For this part of the report we calculated the ionisation energy, minimum direct gap, electron affinity and surface energy of 13 films with (11-20) faces using PBEsol in Quantum ESPRESSO 7.5, and the results are collected in the table.

| crystal | crystal structure | film | ionisation energy (eV) | minimum direct gap (eV) | electron affinity (eV) | surface energy (J/m²) |
|---|---|---|---|---|---|---|
| NaAlO2(11-20) | R-3m | 7.2 Å | 4.9 | 2.863 | 2.03 | 1.614 |
| ZnTe(11-20) | wurtzite | 4.3 Å | 5.6 | 2.757 | 2.86 | 0.268 |
| MgZn2S3(11-20) | R3m | 3.8 Å | 6.5 | 3.248 | 3.21 | 0.442 |
| MgTe(11-20) | wurtzite | 11.4 Å | 5.9 | 2.622 | 3.25 | 0.335 |
| MgZnSeS(11-20) | P3m1 | 4.0 Å | 6.4 | 3.120 | 3.28 | 0.358 |
| Pb2TeS(11-20) | P3m1 | 4.3 Å | 4.8 | 1.226 | 3.66 | 0.244 |
| MgZnO2(11-20) | R-3m | 6.0 Å | 4.9 | 1.116 | 3.80 | 1.830 |
| AlTlAsP(11-20) | P3m1 | 4.1 Å | 5.6 | 1.860 | 3.92 | 0.483 |
| Al2SbP(11-20) | P3m1 | 8.2 Å | 5.1 | 1.222 | 3.92 | 0.548 |
| MgZn2O3(11-20) | P3m1 | 8.1 Å | 5.7 | 1.735 | 3.98 | 1.160 |
| Pb3TeSeS(11-20) | P3m1 | 10.9 Å | 4.6 | 0.822 | 4.01 | 0.440 |
| GaAgO2(11-20) | R-3m | 7.5 Å | 5.2 | 0.722 | 4.51 | 1.070 |
| AlGaIn3P5(11-20) | R3m | 6.1 Å | 5.4 | 0.685 | 4.83 | 0.782 |

The minimum direct gap ranges from 0.685 eV for AlGaIn3P5(11-20) up to 3.248 eV for MgZn2S3(11-20). Most of the time, the crystals whose minimum direct gap is larger are the ones whose electron affinity is smaller.

MgZn2O3(11-20) and MgZnO2(11-20) depart from this pattern. The minimum direct gap is larger for MgZn2O3(11-20) (1.735 eV) than for MgZnO2(11-20) (1.116 eV), yet the electron affinity of MgZn2O3(11-20), at 3.98 eV, is larger than the 3.80 eV found for MgZnO2(11-20). MgZn2S3(11-20) and NaAlO2(11-20) also break the pattern: MgZn2S3(11-20) has the larger minimum direct gap (3.248 eV against 2.863 eV), yet its electron affinity of 3.21 eV is larger than the 2.03 eV of NaAlO2(11-20). On average, the minimum direct gap is 2.395 eV for the 5 crystals that contain zinc and 1.503 eV for the rest.